## Elastic constant C13, mean nearest-neighbour distance and longitudinal speed of sound computed for crystals that contain magnesium

This table lists the elastic constant C13, mean nearest-neighbour distance and longitudinal speed of sound of 9 crystals that contain magnesium, calculated with PET-MAD-S 1.6 in UPET. Users should be aware that some crystals in this set exist only on paper, and that calculations of this kind do not show whether every crystal can be made.

```
crystal      structure  C13 (GPa)  mean nearest-neighbour distance (Å)  longitudinal speed of sound (km/s)
MgSiAsP            R3m         34                                 2.34                               5.476
MgCuP           P4/nmm         67                                 2.48                               5.967
Mg5Hg3SeS7        P3m1         39                                 2.49                               4.222
Mg2Cd4Se3S3       P3m1         38                                 2.54                               4.159
MgHgTeSe          P3m1         27                                 2.67                               3.132
Mg3Se2S          P-3m1         37                                 2.68                               6.003
Mg2Cd2Te3Se        R3m         26                                 2.73                               3.464
NaMgBi          P4/nmm         15                                 3.05                               3.239
LuMg           WC type         23                                 3.32                               3.079
```

Across the table, the longitudinal speed of sound mostly rises with the elastic constant C13, though not in every case. Mg5Hg3SeS7 and Mg3Se2S run against the tendency: with an elastic constant C13 of 39 GPa against 37 GPa, Mg5Hg3SeS7 has the higher elastic constant C13, whereas its longitudinal speed of sound, 4.222 km/s against 6.003 km/s, is lower. A further exception concerns Mg2Cd4Se3S3 and MgSiAsP. Mg2Cd4Se3S3 has the higher elastic constant C13 (38 GPa against 34 GPa), yet its longitudinal speed of sound is lower (4.159 km/s against 5.476 km/s). Values of the longitudinal speed of sound lie between 3.079 km/s, for LuMg, and 6.003 km/s, for Mg3Se2S.